Table: density of states near the Fermi level, density and lattice parameter a of crystals of space group P-6m2 that contain bismuth

Here are density of states near the Fermi level, density and lattice parameter a for 8 crystals of space group P-6m2 that contain bismuth. None of these are measured. They were calculated with PBE in SIESTA.

| crystal | DOS within 0.2 eV of the Fermi level (states/eV per atom) | density (g/cm³) | a (Å) |
|---|---|---|---|
| Cd3BiAs2N | 0.28 | 6.117 | 4.4326 |
| Cu2SnBi | 0.40 | 9.036 | 4.3355 |
| Ag2BiSb | 0.43 | 8.935 | 4.5472 |
| Pd2BiSb | 0.48 | 10.000 | 4.2284 |
| Ni2BiSb | 0.68 | 9.826 | 4.0820 |
| BaHgBi | 0.81 | 8.308 | 5.1845 |
| V6BiSb | 0.90 | 8.102 | 5.7132 |
| Sc6BiSb | 1.36 | 5.349 | 6.4741 |

- The largest lattice parameter a in the table belongs to Sc6BiSb. The smallest belongs to Ni2BiSb.
- As a rule, a larger lattice parameter a comes with a lower density. The rule is not strict.
- The tendency does not hold for BaHgBi and Cd3BiAs2N. The lattice parameter a is 5.1845 Å for BaHgBi and 4.4326 Å for Cd3BiAs2N. The density is 8.308 g/cm³ for BaHgBi and 6.117 g/cm³ for Cd3BiAs2N, so higher for BaHgBi.